Listed here are 12 crystals of 5 elements together with their minimum optical phonon frequency, density and mean nearest-neighbour distance, which were computed with MACE-MPA-0 using MACE. Unlike the other columns, the mean atomic mass is derived from the formula rather than calculated.

```
crystal        structure  mean atomic mass (u)  min. optical phonon at Γ (cm⁻¹)  density (g/cm³)  mean nearest-neighbour distance (Å)
LiZnP2HO7            P-1                 20.61                            87.65             3.18                               1.5331
KScTaAlO6           P4mm                 38.80                          −145.60             5.42                               2.0487
ZrAlIn2BO6           R3m                 41.33                           −66.64             4.35                               1.8618
Sr4AlGa3Si4H4       P3m1                 43.94                            89.47             3.88                               2.1237
CaTiSnPbO6         F-43m                 50.98                          −191.63             6.55                               2.1446
BaSrNbPbO6          Pmmm                 62.10                          −220.64             6.48                               2.2341
LaHfAlPbO6         F-43m                 64.76                          −174.61             8.52                               2.1119
LaScCu2Te2O2        P4mm                 74.77                            30.76             6.47                               2.4253
AlGa3InSbAs4          Cm                 77.24                            48.47             4.93                               2.5217
NbGa4Fe2WGe4       I-42m                 79.82                           −40.14             8.35                               2.4882
BaSrInBiSe6        F-43m                102.26                           −75.99             5.27                               2.9102
Mg2Pb4TeSe4S        Amm2                112.75                          −116.45             6.63                               2.8037
```

The minimum optical phonon frequency and the density tend to move in opposite directions: where the minimum optical phonon frequency is higher, the density is mostly lower. NbGa4Fe2WGe4 and KScTaAlO6 go against this: NbGa4Fe2WGe4 has the higher minimum optical phonon frequency of the two (−40.14 cm⁻¹ against −145.60 cm⁻¹), yet its density is higher (8.35 g/cm³ against 5.42 g/cm³). The comparison of LaHfAlPbO6 with BaSrNbPbO6 yields an exception too, because the minimum optical phonon frequency of LaHfAlPbO6 is higher (−174.61 cm⁻¹ against −220.64 cm⁻¹) and yet its density is higher, 8.52 g/cm³ as opposed to 6.48 g/cm³ for BaSrNbPbO6. Of all the crystals in the table, Sr4AlGa3Si4H4 shows the highest minimum optical phonon frequency (89.47 cm⁻¹) and BaSrNbPbO6 the lowest (−220.64 cm⁻¹). In the phonon table, negative frequencies stand for imaginary modes, and their presence means that the structure is not stable in the form given here.